# Calculated formation energy and elastic constant C11 for crystals that contain chlorine

Values of formation energy and elastic constant C11 were calculated for 13 crystals that contain chlorine using PET-OMat-S in UPET and are tabulated here.

| crystal | structure | formation energy (eV/atom) | C11 (GPa) |
|---|---|---|---|
| ScTaP2Cl2 | R-3m | −0.54 | 67.3 |
| GdTaP2Cl2 | R-3m | −0.68 | 89.4 |
| Cs2SnPCl | P-6m2 | −0.84 | 28.0 |
| KGeAsCl2 | P-6m2 | −0.84 | 25.6 |
| LiAg3Cl4 | P-43m | −0.94 | 30.7 |
| Tl3BrCl2 | P-6m2 | −1.09 | 20.8 |
| CdSn2Cl6 | P-31m | −1.18 | 38.4 |
| Mg3NCl3 | Pm-3m | −1.30 | 136.5 |
| CsNiCl3 | P6_3/mmc | −1.39 | 26.7 |
| K3Cd2Cl7 | I4/mmm | −1.67 | 43.6 |
| CaSnPbCl6 | P312 | −1.69 | 43.8 |
| RbBa2PCl2 | P-6m2 | −1.77 | 38.7 |
| Li4BrCl3 | R-3m | −1.88 | 57.7 |

The elastic constant C11 ranges from 20.8 GPa for Tl3BrCl2 to 136.5 GPa for Mg3NCl3. Sorting by elastic constant C11 does not produce any recognizable order in the formation energy. For CdSn2Cl6 and RbBa2PCl2, the elastic constant C11 hardly differs (38.4 GPa against 38.7 GPa), whereas the formation energy differs markedly (−1.18 eV/atom against −1.77 eV/atom).